# Calculated formation energy, mean nearest-neighbour distance and density of crystals that contain hafnium

The formation energy, mean nearest-neighbour distance and density of 13 crystals that contain hafnium are given below. These values come from calculations with LDA in SIESTA.

| crystal | structure | formation energy (eV/atom) | mean nearest-neighbour distance (Å) | density (g/cm³) |
|---|---|---|---|---|
| HfSiO4 | F-43m | −3.268 | 1.6679 | 3.3 |
| HfO2 | C2/m | −3.925 | 1.9710 | 8.4 |
| HfNb3O8 | Immm | −3.193 | 2.0232 | 6.9 |
| ZrHf2NbO8 | C222 | −3.624 | 2.0247 | 6.9 |
| HfO2 | Pca2_1 | −4.020 | 2.0400 | 10.9 |
| HfNbO4 | P2_1 | −3.491 | 2.0462 | 8.6 |
| HfTiPb2O6 | P4/mmm | −2.908 | 2.1203 | 9.6 |
| SrHf2PbO6 | P4/nbm | −3.440 | 2.1601 | 9.4 |
| HfSnPbC | P3m1 | 0.351 | 2.3987 | 9.9 |
| HfMoSi | P3m1 | −0.138 | 2.5137 | 9.9 |
| HfSnSe4 | Cmmm | −0.652 | 2.6149 | 6.6 |
| HfTeSe | P3m1 | −1.093 | 2.7077 | 8.3 |
| HfVW | Imma | −0.115 | 2.7298 | 14.0 |

Next we compare the mean nearest-neighbour distance with the formation energy. Crystals with a larger mean nearest-neighbour distance mostly have a higher formation energy as well. An example against the trend is HfO2 (Pca2_1) compared with HfSiO4. With 2.0400 Å against 1.6679 Å, HfO2 (Pca2_1) has the larger mean nearest-neighbour distance. Its formation energy, however, is lower: −4.020 eV/atom against −3.268 eV/atom. LDA usually gives volumes slightly smaller than measured. The densities are therefore slightly too high.